Calculations with r2SCAN in VASP were carried out for 14 point defects in crystals that contain molybdenum. The table gives the resulting density of states near the Fermi level, change in volume per atom and distance to the site's neighbours.

```
crystal      crystal structure                                          defect  DOS within 0.4 eV of the Fermi level (states/eV per atom)  change in volume (%)  mean distance to neighbours (Å)
AlMoB                     Cmcm                                          10% Ga                                                      0.205                -0.011                            2.345
WMo6C7                   P-6m2                                         16.7% V                                                      0.302                -1.434                            2.148
TiNbMo2N4                 P2/m                                           25% W                                                      0.328                 0.051                            2.176
WMoN2                     P3m1                                         6.25% B                                                      0.334                 0.572                            2.181
TiTaMo2Si8                C222                                        6.25% Ga                                                      0.337                 0.584                            2.682
TaNbMo2P4                 Amm2                      Hf-doped, cell of 24 atoms                                                      0.339                 1.819                            2.555
BaMoO3        cubic perovskite                                         16.7% N                                                      0.347                -0.085                            1.925
NiPt4Mo2Si5                 Pm                      Sb-doped, cell of 24 atoms                                                      0.418                 2.370                            2.704
TaNbMo4P6                   Cm                      Sb-doped, cell of 24 atoms                                                      0.422                 2.953                            2.656
MoB2                    P6/mmm                      Ta-doped, cell of 24 atoms                                                      0.455                 0.627                            2.419
MoN                   P6_3/mmc                                        6.25% Cl                                                      0.459                 3.112                            2.347
W3Mo                      R-3m  20% Cr, +1% biaxial strain in the (0001) plane                                                      0.489                -0.719                            2.723
NbWMo                     P3m1                                        16.7% Ag                                                      0.632                 0.559                            2.825
Ta3WMo2                   Amm2                                          25% Ag                                                      0.762                 0.748                            2.979
```

Crystals with a larger distance to the site's neighbours tend to have a higher density of states near the Fermi level as well, although the relation is not strict. The tendency does not hold for AlMoB with 10% Ga and BaMoO3 with 16.7% N: with 2.345 Å the distance to the site's neighbours of AlMoB with 10% Ga is larger than the 1.925 Å of BaMoO3 with 16.7% N, while the density of states near the Fermi level of AlMoB with 10% Ga, 0.205 states/eV per atom, is lower than that of BaMoO3 with 16.7% N, 0.347 states/eV per atom.

AlMoB with 10% Ga and MoN with 6.25% Cl differ little in distance to the site's neighbours, with 2.345 Å and 2.347 Å respectively, but considerably in density of states near the Fermi level, with 0.205 states/eV per atom and 0.459 states/eV per atom. Averaged over the 5 crystals that contain tungsten, the density of states near the Fermi level is 0.504 states/eV per atom. For the others, the average is 0.368 states/eV per atom. The density of states near the Fermi level ranges from 0.205 states/eV per atom for AlMoB with 10% Ga to 0.762 states/eV per atom for Ta3WMo2 with 25% Ag.